## Computed density of states near the Fermi level and net spin moment per atom of selected films with (111) faces

The table lists the density of states near the Fermi level and net spin moment per atom of 9 films with (111) faces, calculated with LDA in FLEUR MaX-R8.1. The crystal structures had been relaxed with PBE before these calculations.

```
crystal        crystal structure                     film  DOS within 0.2 eV of the Fermi level (states/eV per atom)  net moment per atom (μB)
CoNi(111)                      –   8 Å, Ni at the surface                                                      1.451                     1.152
Ni(111)                      fcc                   10.2 Å                                                      1.886                     0.637
Fe2Ni3(111)                    –  10 Å, Fe at the surface                                                      1.465                     1.335
CoRu(111)                      –   8 Å, Ru at the surface                                                      1.689                     0.549
Co(111)                      fcc                    8.1 Å                                                      0.892                     1.660
Ni3Au2(111)                    –  10 Å, Au at the surface                                                      1.302                     0.343
La2CeSn9(111)                  –   8 Å, La at the surface                                                      0.945                     0.077
CoRh(111)                      –   8 Å, Rh at the surface                                                      1.661                     1.073
FeNi3(111)            Cu3Au type                    6.1 Å                                                      1.077                     1.218
```

With 1.660 μB, Co(111) has the largest net spin moment per atom in the table, while La2CeSn9(111) has the smallest, 0.077 μB. Comparing the density of states near the Fermi level with the net spin moment per atom for these crystals gives no clear relation.